### Table: longitudinal speed of sound, transverse speed of sound, minimum optical phonon frequency and elastic constant C33 for crystals of space group I4/mmm

The following table gives the longitudinal speed of sound, transverse speed of sound, minimum optical phonon frequency and elastic constant C33 of 14 crystals of space group I4/mmm. Every value in it was calculated with PET-OMat-S in UPET.

```
crystal    longitudinal speed of sound (km/s)  transverse speed of sound (km/s)  min. optical phonon at Γ (cm⁻¹)  C33 (GPa)
YAg2B2C                                   4.9                              1.98                               29      235.0
LaMnBiAs                                  3.8                              2.22                               54       82.8
Ta3Nb2                                    4.0                              1.25                               55      227.1
MnPt4                                     3.7                              1.87                               57      215.2
CsV2P2                                    3.9                              2.26                               60       64.6
Na6SeS2                                   4.5                              2.63                               74       46.2
CoNi4Si10                                 6.5                              3.03                               81      183.5
PtRu4                                     5.7                              3.22                               92      414.3
AgW4                                      4.3                              2.10                               93      220.8
Pt5Ir4                                    4.3                              2.17                               94      374.3
Co2Ag                                     4.6                              2.39                              110      166.7
YSc2N3                                    8.5                              5.27                              112      347.8
MnNi4                                     5.2                              3.24                              128      225.5
TiMo2                                     5.7                              2.67                              204      274.4
```

On the whole, crystals with a higher minimum optical phonon frequency also have a higher transverse speed of sound, though the rule is not strict. Not every pair fits. For Pt5Ir4 and Na6SeS2 the minimum optical phonon frequency is 94 cm⁻¹ and 74 cm⁻¹, the transverse speed of sound 2.17 km/s and 2.63 km/s, so Pt5Ir4 has the lower transverse speed of sound in spite of its higher minimum optical phonon frequency. Another exception I want to point out is AgW4 against CsV2P2: AgW4 has the higher minimum optical phonon frequency (93 cm⁻¹ versus 60 cm⁻¹), but its transverse speed of sound of 2.10 km/s is lower than the 2.26 km/s of CsV2P2. At one end of the range in minimum optical phonon frequency stands TiMo2 with 204 cm⁻¹, at the other YAg2B2C with 29 cm⁻¹. I would single out Co2Ag and YSc2N3: close in minimum optical phonon frequency (110 cm⁻¹, 112 cm⁻¹), clearly apart in transverse speed of sound (2.39 km/s, 5.27 km/s).